Mean nearest-neighbour distance and density of crystals of space group P4/mmm

The table lists the mean nearest-neighbour distance and density of 10 crystals of space group P4/mmm, as calculated with SevenNet-l3i5 in SevenNet. Values of the mean atomic mass derive from the formula rather than from the calculations.

```
crystal	mean nearest-neighbour distance (Å)	mean atomic mass (u)	density (g/cm³)
YAlF6	1.9013	29	2.88
TiCrN2	2.0897	32	5.72
Mg2CdFeO4	2.1489	35	4.75
KLaTi2O6	2.1163	37	5.02
Sr2ZrMnO6	2.1429	42	5.16
LaTiSO2	2.2342	50	5.53
Al4Co3Pt	2.4846	60	8.07
Ba3Zr2HfO9	2.2874	61	6.67
CdHg2SnS4	2.7652	95	7.10
DyBi2IO4	2.4571	96	8.45
```

The largest mean nearest-neighbour distance in the table is found for CdHg2SnS4 (2.7652 Å), the smallest for YAlF6 (1.9013 Å). A tendency is seen for the mean nearest-neighbour distance to be larger in crystals whose mean atomic mass is higher. An exception is KLaTi2O6: its mean atomic mass is higher than that of Mg2CdFeO4 (37 u against 35 u), yet its mean nearest-neighbour distance is smaller (2.1163 Å against 2.1489 Å).